## Computed volume per atom and density for a set of crystals that contain tantalum

Listed in this table are 11 crystals that contain tantalum, together with their volume per atom and density. All values were calculated with SevenNet-l3i5 using SevenNet 0.13.0.

| crystal | structure | volume per atom (Å³) | density (g/cm³) |
|---|---|---|---|
| Ta3CN2 | Imm2 | 11.14 | 14.5 |
| TiTaN2 | P4/mmm | 10.26 | 10.4 |
| ZrHfTaNb2N5 | Imm2 | 11.37 | 10.3 |
| TaCrRu2N4 | P3m1 | 10.26 | 9.9 |
| TaMo3As4 | Fmm2 | 16.70 | 9.5 |
| TaSiC2 | P6_3mc | 12.39 | 7.8 |
| TaNbAg2O6 | R3 | 12.67 | 7.7 |
| Ta3NbO10 | Pm | 14.22 | 6.6 |
| Ta3Al3N8 | Pm | 13.59 | 6.4 |
| LaScTaNbO8 | I-4 | 12.86 | 6.3 |
| TaNb2SbO10 | P4mm | 19.30 | 4.0 |

Crystals with a higher density tend, on the whole, to have a smaller volume per atom. The tendency does not hold for TaMo3As4 and LaScTaNbO8. With a density of 9.5 g/cm³, TaMo3As4 lies above LaScTaNbO8 at 6.3 g/cm³, yet the volume per atom of TaMo3As4 is larger, with 16.70 Å³ against 12.86 Å³. Although TaMo3As4 has the larger volume per atom, it is the denser of the two, because its atoms are heavier on average: 96.1 u against 48.8 u for LaScTaNbO8. A mean density of 6.2 g/cm³ is found for the 4 crystals that contain oxygen, and one of 9.8 g/cm³ for all other crystals in the table. At the upper end of the range in density stands Ta3CN2, with 14.5 g/cm³. At the lower end stands TaNb2SbO10, with 4.0 g/cm³.